This section reports calculated values of the density of states near the Fermi level and work function for 7 films with (11-20) faces that contain scandium. All calculations were carried out in SIESTA 5.4.2 at the PBE level. Prior to these calculations, the structures had been relaxed with PBEsol.

| crystal | crystal structure | film | DOS within 0.2 eV of the Fermi level (states/eV per atom) | work function (eV) |
|---|---|---|---|---|
| YSc(11-20) | WC type | 13.8 Å | 1.925 | 2.22 |
| Ca2MgScSi2(11-20) | – | 9 Å, Sc at the surface | 0.936 | 2.78 |
| Sc2V(11-20) | P-6m2 | 9.4 Å | 1.081 | 3.04 |
| Sc4CdPb(11-20) | P-6m2 | 7.5 Å | 1.591 | 3.12 |
| Y2Sc2Si3(11-20) | P-6m2 | 9.4 Å | 0.748 | 3.25 |
| Sc3Zr2B10(11-20) | – | 8 Å, Zr at the surface | 0.458 | 3.56 |
| ScP(11-20) | P6_3/mmc | 9.2 Å | 0.283 | 3.89 |

As a rule, though not without exceptions, a larger work function is accompanied by a lower density of states near the Fermi level. Against this tendency, Sc4CdPb(11-20) has a larger work function than Ca2MgScSi2(11-20) (3.12 eV and 2.78 eV) but a higher density of states near the Fermi level (1.591 states/eV per atom and 0.936 states/eV per atom). Among the entries, YSc(11-20) has the highest density of states near the Fermi level, at 1.925 states/eV per atom, and ScP(11-20) has the lowest density of states near the Fermi level, at 0.283 states/eV per atom.